## Density of states near the Fermi level, outward shift of the neighbours and maximum shift of a host atom of copper vacancies

For 9 copper vacancies, r2SCAN calculations in VASP 6.6.1 yield the density of states near the Fermi level, outward shift of the neighbours and maximum shift of a host atom shown in the table.

```
crystal    crystal structure                                                defect  DOS within 0.4 eV of the Fermi level (states/eV per atom)  mean outward shift of neighbours (Å)  max. shift of a host atom (Å)
Cu                       fcc                          Cu vacancy, cell of 26 atoms                                                      0.258                                   0.0                          0.024
AlCu3                   Pmmm  Cu vacancy (next to 4 Al and 8 Cu), cell of 31 atoms                                                      0.278                                   0.0                          0.066
NaCu4S4                P-3m1            Cu vacancy (4-fold site), cell of 35 atoms                                                      0.305                                   0.0                          0.065
Al2Cu                 I4/mcm                          Cu vacancy, cell of 23 atoms                                                      0.344                                   0.0                          0.077
Al4CuIr                 I422                          Cu vacancy, cell of 23 atoms                                                      0.383                                   0.0                          0.048
Al4CuRu                 I422                          Cu vacancy, cell of 23 atoms                                                      0.465                                   0.0                          0.075
Hf2Cu                 I4/mmm                          Cu vacancy, cell of 26 atoms                                                      0.550                                   0.0                          0.110
TiNbAl5Cu             P4/mmm                          Cu vacancy, cell of 31 atoms                                                      0.634                                   0.0                          0.060
NiCu                    R-3m                          Cu vacancy, cell of 31 atoms                                                      1.170                                   0.0                          0.047
```

We see no clear trend linking the density of states near the Fermi level to the maximum shift of a host atom in these data. The density of states near the Fermi level ranges from 0.258 states/eV per atom for the Cu vacancy in Cu up to 1.170 states/eV per atom for the Cu vacancy in NiCu.